Computed elastic constant C11 and elastic constant C13 of crystals of two elements

Calculations with PBEsol in VASP supplied the elastic constant C11 and elastic constant C13 of the 15 crystals of two elements shown in the table. The mean atomic mass is not a calculated result but follows directly from the chemical formula.

| crystal | structure | C11 (GPa) | mean atomic mass (u) | C13 (GPa) |
|---|---|---|---|---|
| Pt3Ru5 | P-6m2 | 557.47 | 136.32 | 205.44 |
| NbTe4 | P4/mcc | 87.30 | 120.66 | 14.70 |
| WN | WC type | 687.99 | 98.92 | 283.66 |
| VSe | WC type | 245.80 | 64.96 | 96.85 |
| GeSe | R3m | 118.60 | 75.80 | 30.62 |
| AlSb | NiAs type | 92.09 | 74.37 | 52.25 |
| BeCl2 | P3_121 | 31.29 | 26.64 | 12.87 |
| NiIr | P4/mmm | 510.20 | 125.46 | 249.83 |
| NiS | R3m | 248.41 | 45.38 | 97.53 |
| Ti3N | P6_322 | 262.62 | 39.40 | 101.86 |
| CdCu | P4/mmm | 124.38 | 87.98 | 106.30 |
| PdRu | P-3m1 | 440.63 | 103.75 | 162.69 |
| GeC3 | P-4m2 | 588.22 | 27.17 | 136.09 |
| TaC | WC type | 536.28 | 96.48 | 149.79 |
| CdTe | P6_422 | 65.67 | 120.00 | 39.63 |

The elastic constant C13 ranges from 12.87 GPa for BeCl2 to 283.66 GPa for WN. Where the elastic constant C13 is higher, the elastic constant C11 is usually higher too. NiIr has a higher elastic constant C13 than GeC3 (249.83 GPa against 136.09 GPa), yet its elastic constant C11 is lower, at 510.20 GPa against 588.22 GPa.